# Calculated densities of states near the Fermi level for crystals of space group Pm that contain silicon

For 12 crystals of space group Pm that contain silicon I calculated the densities of states near the Fermi level with LDA, using Quantum ESPRESSO 7.5, and collected the results in the table below. The crystal structures were relaxed beforehand with r2SCAN, not with the method used for these values. Keep in mind that the mean atomic mass comes from the formula, not from the calculations.

\begin{tabular}{lrr}
\hline
crystal & mean atomic mass (u) & DOS within 0.2 eV of the Fermi level (states/eV per atom) \\
\hline
Pt2Ir2SiGe3 & 128 & 0.15 \\
PdPt3Si2Ge2 & 112 & 0.26 \\
Pt3IrSi4 & 111 & 0.24 \\
CoPt3Si3Ge & 100 & 0.30 \\
Co2Pt2SiGe3 & 94 & 0.22 \\
Ni2Pt2SiGe3 & 94 & 0.36 \\
Hf2NbNiSi4 & 78 & 0.46 \\
ZrHf2NiSi4 & 77 & 0.53 \\
TiPtRu2Si4 & 70 & 0.31 \\
TiNi2PtSi4 & 59 & 0.58 \\
Ni3PdSi3Ge & 55 & 0.31 \\
HfTi3Si4 & 54 & 0.31 \\
\hline
\end{tabular}

Of all the entries, Pt2Ir2SiGe3 has the lowest density of states near the Fermi level (0.15 states/eV per atom), while TiNi2PtSi4 has the highest (0.58 states/eV per atom). On the whole, mean atomic mass and density of states near the Fermi level move in opposite directions here. Where the mean atomic mass is higher, the density of states near the Fermi level is usually lower. Compare ZrHf2NiSi4 with HfTi3Si4. Although ZrHf2NiSi4 has the higher mean atomic mass, 77 u against 54 u, its density of states near the Fermi level of 0.53 states/eV per atom is higher than that of HfTi3Si4, 0.31 states/eV per atom. The mean density of states near the Fermi level is 0.45 states/eV per atom for the 5 crystals that contain nickel and 0.26 states/eV per atom for all the others.

Keep in mind that calculations like these do not tell you whether all of these crystals can be made. Some of them exist only on paper.